## Results for crystals of the WC type: mean nearest-neighbour distance, maximum zone-centre phonon frequency without LO shift and lattice parameter c

Scope: 20 crystals of the WC type. Quantities: mean nearest-neighbour distance, maximum zone-centre phonon frequency without LO shift and lattice parameter c. Method: PBEsol, run in the unnamed plane-wave code.

```
crystal  mean nearest-neighbour distance (Å)  max. phonon at Γ, no LO shift (cm⁻¹)   c (Å)
TaN                                   2.2159                                 554.7  2.8708
TaC                                   2.2559                                 523.7  2.8596
MoN                                   2.1662                                 509.2  2.8256
LiPt                                  2.6277                                 436.1  4.2156
VSe                                   2.4835                                 312.0  3.2237
TiSe                                  2.5689                                 293.4  3.3571
CoRh                                  2.5638                                 279.7  4.1407
CoPt                                  2.6124                                 258.6  4.2099
CuPt                                  2.6426                                 241.6  4.2704
ZrSe                                  2.7186                                 240.4  3.5983
CoAg                                  2.6650                                 229.9  4.4811
CoW                                   2.5988                                 222.2  4.1676
HfSe                                  2.6936                                 218.2  3.5976
ZrTe                                  2.8925                                 210.6  3.8544
CdPd                                  2.7868                                 204.1  4.3993
AgPt                                  2.7664                                 188.0  4.7276
GaAg                                  2.7673                                 186.2  4.3498
ZrHf                                  3.1259                                 135.4  5.0689
AgSb                                  2.9808                                 129.1  4.5311
PtTe                                  2.8041                                  68.2  3.1512
```

Sorting by lattice parameter c shows a tendency: a larger lattice parameter c is usually paired with a larger mean nearest-neighbour distance. LiPt departs from the tendency relative to PtTe: a larger lattice parameter c (4.2156 Å against 3.1512 Å) with a smaller mean nearest-neighbour distance (2.6277 Å against 2.8041 Å). Another deviation occurs between CoAg and ZrTe. The lattice parameter c is larger for CoAg (4.4811 Å) than for ZrTe (3.8544 Å), whereas the mean nearest-neighbour distance is smaller for CoAg (2.6650 Å) than for ZrTe (2.8925 Å). Mean lattice parameter c: 4.5224 Å for the 4 crystals that contain silver, 3.7382 Å for the rest.